Using GPAW 26.7.0 with PBE0@PBE, we computed minimum direct gaps for 19 crystals of space group P2_1. The values follow. All crystal structures had been relaxed with PBEsol before these calculations. Mean atomic masses come directly from the formulas, not from the calculations.

```
crystal     mean atomic mass (u)  minimum direct gap (eV)
AlGaInN3                      42                     3.52
Ir2SbAsS2                    108                     3.07
CaLiSiHO4                     18                     7.82
MgZnSi2N4                     25                     6.23
AlPO4                         20                     8.14
CaLiGeHO4                     23                     6.78
YTaO4                         56                     5.94
Mg2SiGeN4                     26                     5.65
SiGe5                         65                     1.78
GaAsP2Se6                     68                     1.64
Na5InSe2S2                    45                     3.37
Cd3Se3O10                     46                     5.72
CaLiSnHO4                     29                     5.12
SnSiO4                        35                     5.14
ZrHfO4                        56                     6.48
SiGeN2O                       29                     6.04
AlNO4                         17                     8.52
YNbO4                         41                     5.58
LuNbO4                        55                     5.66
```

Crystals whose mean atomic mass is higher tend to have a smaller minimum direct gap. This does not hold for ZrHfO4 and CaLiSnHO4. Although ZrHfO4 has the higher mean atomic mass (56 u against 29 u), its minimum direct gap of 6.48 eV is larger than the 5.12 eV of CaLiSnHO4. AlNO4 shows the largest minimum direct gap here (8.52 eV), while GaAsP2Se6 shows the smallest (1.64 eV). The minimum direct gap drops steadily down the group (CaLiSiHO4 7.82 eV, CaLiGeHO4 6.78 eV, CaLiSnHO4 5.12 eV). Mean minimum direct gap: 6.41 eV for the 12 crystals that contain oxygen, 3.61 eV for the others.